# Work function and mean nearest-neighbour distance across films that contain gold

Below are 8 films that contain gold with their work function and mean nearest-neighbour distance, each calculated with PBEsol using Quantum ESPRESSO.

```
crystal          crystal structure                    film  work function (eV)  mean nearest-neighbour distance (Å)
SrAuSi3(100)                  I4mm                   8.8 Å                3.77                               2.5914
In2CuAu(10-10)               P-3m1                  14.6 Å                3.98                               2.6199
CuAgAuSn(11-20)               P3m1                   4.2 Å                4.44                               2.5621
LiAu3(111)                       –  9 Å, Au at the surface                4.67                               2.7964
AgAu(11-20)                WC type                   7.2 Å                4.80                               2.7711
AgAu3Pd2(11-20)                  –  8 Å, Ag at the surface                4.83                               2.7783
CuAu3(111)                       –  9 Å, Au at the surface                5.13                               2.7466
Ag2AuO6(001)                     –  7 Å, Ag at the surface                6.58                               2.0756
```

- The work function ranges from 3.77 eV for SrAuSi3(100) to 6.58 eV for Ag2AuO6(001).
- There is no evident relation between work function and mean nearest-neighbour distance in these data.
- Mean work function: 5.16 eV for the 4 crystals that contain silver, 4.39 eV for the rest.